# Crystals that contain cobalt: calculated formation energy and density

I ran SevenNet-l3i5 calculations in SevenNet for 12 crystals that contain cobalt, and the table below gives the formation energy and density that came out of them.

| crystal | formation energy (eV/atom) | density (g/cm³) |
|---|---|---|
| CoSi2 (fluorite) | -0.494 | 4.95 |
| CoNi3Si4 (Pm) | -0.523 | 5.98 |
| CoPtRu2Si8 (R3m) | -0.448 | 6.44 |
| CoNiPt2Si8 (R3m) | -0.448 | 7.00 |
| CoRuSi2Sb2 (R3m) | -0.293 | 7.36 |
| TiCrCoNiSb2 (R3m) | -0.321 | 7.43 |
| Al8CoRh2IrRu4 (Cmmm) | -0.846 | 8.28 |
| Co3Ni2Cu3 (P2/m) | 0.058 | 9.04 |
| Co6NiPd (Pmn2_1) | 0.028 | 9.33 |
| Co2Ru (CdI2 type) | 0.118 | 10.05 |
| InFe3Co3Ir (Pmmm) | 0.024 | 10.33 |
| Co4NiCu2Pt (P2/m) | 0.033 | 10.78 |

The density follows the formation energy fairly well, in the sense that crystals whose formation energy is higher mostly have a higher density too. Not every pair fits, though. CoPtRu2Si8 has a formation energy of -0.448 eV/atom and Al8CoRh2IrRu4 one of -0.846 eV/atom, so CoPtRu2Si8 is the one with the higher formation energy, and still its density of 6.44 g/cm³ is lower than the 8.28 g/cm³ of Al8CoRh2IrRu4.

The mean density is 6.35 g/cm³ for the 5 crystals that contain silicon and 9.32 g/cm³ for all the others. Of all the crystals in the table, Co4NiCu2Pt has the highest density, at 10.78 g/cm³, while CoSi2 has the lowest, at 4.95 g/cm³.